## Calculated change in volume per atom and density of states near the Fermi level of point defects in crystals that contain silicon

Table below has 15 point defects in crystals that contain silicon. Columns: change in volume per atom and density of states near the Fermi level. All values calculated with PBE in VASP 6.6.1.

```
crystal     crystal structure                                                              defect  change in volume (%)  DOS within 0.4 eV of the Fermi level (states/eV per atom)
Ni2Si                    Pnma                                                              25% Al                 0.998                                                        0.4
TiCoNiSi3                 R3m  Mo-doped, −1% biaxial strain in the (0001) plane, cell of 24 atoms                −0.418                                                        0.3
Si4Ge2SnC3                R3m                                          As-doped, cell of 30 atoms                 0.118                                                        0.2
WSi2                   I4/mmm                                                               20% V                −1.179                                                        0.2
WSiC2                     R3m                                                             12.5% P                 5.787                                                        0.4
MoSiC2                 P6_3mc                                                               25% N                −3.197                                                        0.5
HfTaPd2Si4                 Pm                       25% Pt, −1% biaxial strain in the (100) plane                 0.050                                                        0.4
Si4GeSn3                P-43m                                          Bi-doped, cell of 32 atoms                 2.743                                                        0.1
NiSi                     Pnma                                                              25% Au                10.269                                                        0.4
NbSiC2                 P6_3mc                                                            12.5% Ga                 1.161                                                        0.4
PdIrSi2                  Pmm2                                                            16.7% Ga                 1.052                                                        0.3
TiSi2                    Cmcm                                                               5% Ge                 0.733                                                        0.3
Si3C                    P-4m2                                                             16.7% P                −0.637                                                        0.2
Si4GeC                     Cm                                           B-doped, cell of 36 atoms                 0.691                                                        0.1
SrAl2Si2                P-3m1                                          Ba-doped, cell of 30 atoms                 1.334                                                        0.2
```

Sorting by change in volume per atom says little about density of states near the Fermi level here. The 3 crystals that contain nickel average 3.616 % in change in volume per atom. The others average 0.721 %.